Minimum direct gap, electron affinity and ionisation energy of films that contain silicon

The table lists minimum direct gap, electron affinity and ionisation energy for 11 films that contain silicon, all calculated with HSE06@PBE in GPAW. All structures come from an earlier relaxation with PBE, a different method.

```
crystal        crystal structure              film  minimum direct gap (eV)  electron affinity (eV)  ionisation energy (eV)
MgSiSb2(010)              Pna2_1            13.5 Å                      1.5                    3.92                    5.20
ZnSiN2(11-20)                R3m             7.6 Å                      2.5                    4.02                    6.50
MgSiO3(100)                 C2/m            10.4 Å                      4.9                    3.08                    7.93
ZrSiO4(110)                F-43m             8.8 Å                      2.8                    4.37                    7.15
Si5Ge(11-20)                P3m1   7.8 Å, H-capped                      1.9                    3.24                    5.11
Si2Ge(100)                  C2/m  11.8 Å, H-capped                      1.6                    3.33                    4.91
Si2N2O(110)               Cmc2_1             4.7 Å                      5.0                    2.95                    7.73
SiGeO4(010)               P2_1/c             4.4 Å                      4.8                    5.23                   10.03
Si3Sn(010)                  Fmm2   9.7 Å, H-capped                      1.5                    3.56                    4.82
Si5Sn(11-20)                P3m1   8.0 Å, H-capped                      1.8                    3.27                    5.07
K2SiF6(110)                Fm-3m            11.7 Å                      8.9                    1.27                   10.13
```

As a rule, a larger minimum direct gap goes with a higher ionisation energy in this table. Si2N2O(110) runs against this: its minimum direct gap is larger than that of SiGeO4(010) (5.0 eV against 4.8 eV), yet its ionisation energy, 7.73 eV, is lower than the 10.03 eV of SiGeO4(010).